Electron affinity and minimum direct gap calculated for sheets that contain tin

For 7 sheets that contain tin, the electron affinity and minimum direct gap were obtained from LDA calculations carried out in PySCF, and the results are compiled below. Prior to these calculations, all structures were relaxed with rev-vdW-DF2.

```
crystal                    form  electron affinity (eV)  minimum direct gap (eV)
SnO                    2 layers                     3.7                     2.18
PbSnS2                 2 layers                     3.3                     1.26
Sn2SeS             single layer                     3.8                     1.14
PtSnSe2S2              2 layers                     4.8                     1.05
Sn2AsBr            single layer                     5.0                     0.94
PtSn3Se8               2 layers                     5.2                     0.88
SnSb2Te4   parallel, Te over Sb                     4.5                     0.43
```

With 2.18 eV, the minimum direct gap of SnO is the largest in the set. The smallest minimum direct gap, 0.43 eV, is calculated for SnSb2Te4. A broad inverse correlation between electron affinity and minimum direct gap is observed, with a larger electron affinity mostly going together with a smaller minimum direct gap. An exception is provided by Sn2AsBr and SnSb2Te4: Sn2AsBr has the larger electron affinity (5.0 eV against 4.5 eV), yet its minimum direct gap is larger (0.94 eV against 0.43 eV).